### Calculated change in volume per atom and distance to the site's neighbours for point defects in crystals that contain aluminium

This brief collects calculated values of change in volume per atom and distance to the site's neighbours for 8 point defects in crystals that contain aluminium. All calculations were done with PBEsol in VASP.

\begin{tabular}{lrrrr}
\hline
crystal & crystal structure & defect & change in volume (\%) & mean distance to neighbours (Å) \\
\hline
Al2SiO5 & Pnma & N-doped, cell of 32 atoms & 1.053 & 1.71 \\
Sc4Al2GaInN8 & P2/m & Ge-doped, cell of 32 atoms & 1.248 & 2.15 \\
YScAlN3 & P3m1 & Zn-doped, cell of 24 atoms & 1.187 & 2.24 \\
Al3As2P & P3m1 & Ge-doped, +1.2\% biaxial strain in the (0001) plane, cell of 24 atoms & 0.712 & 2.47 \\
Al4CuIr & I422 & Ni-doped, cell of 24 atoms & -1.634 & 2.50 \\
Al2In2SbAs3 & R3m & Hg-doped, cell of 32 atoms & 0.824 & 2.70 \\
ZnAlPt6 & P4/mmm & Ge-doped, cell of 32 atoms & 0.371 & 2.75 \\
AlGa2In2Sb5 & Imm2 & Cd-doped, cell of 30 atoms & 0.627 & 2.77 \\
\hline
\end{tabular}

Among these crystals, Ge-doped Sc4Al2GaInN8 has the largest change in volume per atom (1.248 %) and Ni-doped Al4CuIr the smallest (-1.634 %). On the whole, the change in volume per atom and the distance to the site's neighbours move in opposite directions: a larger change in volume per atom mostly goes with a smaller distance to the site's neighbours. One exception is Cd-doped AlGa2In2Sb5. Its change in volume per atom of 0.627 % is larger than the -1.634 % of Ni-doped Al4CuIr, but its distance to the site's neighbours, 2.77 Å, is larger than that of Ni-doped Al4CuIr, 2.50 Å.